## Degree of spin polarisation near the Fermi level and density of crystals of three elements

The degree of spin polarisation near the Fermi level and density of 8 crystals of three elements fill the table below. None of these numbers is measured. VASP computes them all with PBEsol.

| crystal | structure | degree of spin polarisation (%) | density (g/cm³) |
|---|---|---|---|
| MnInO3 | P6_3/mmc | 17 | 6.3 |
| ScFeO3 | P4mm | 19 | 4.1 |
| YIn2Ru3 | P6/mmm | 19 | 9.1 |
| MnCo3Ni | R3m | 24 | 9.4 |
| Co2AgIr | Pmm2 | 39 | 13.2 |
| FeNi6Sb | P4/mmm | 49 | 9.5 |
| AlCo2Ag3 | P2/m | 63 | 9.2 |
| Ni2PdPt | P2/m | 67 | 13.5 |

Where the density is higher, the degree of spin polarisation near the Fermi level tends to be higher too. Compare Co2AgIr with AlCo2Ag3. The density is higher for Co2AgIr, 13.2 g/cm³ against 9.2 g/cm³, and still the degree of spin polarisation near the Fermi level of Co2AgIr is lower: 39 % against 63 %. MnCo3Ni and FeNi6Sb have nearly the same density, 9.4 g/cm³ and 9.5 g/cm³, but clearly different degrees of spin polarisation near the Fermi level, 24 % and 49 %. No crystal here has a density above that of Ni2PdPt, 13.5 g/cm³, and none falls below that of ScFeO3, 4.1 g/cm³.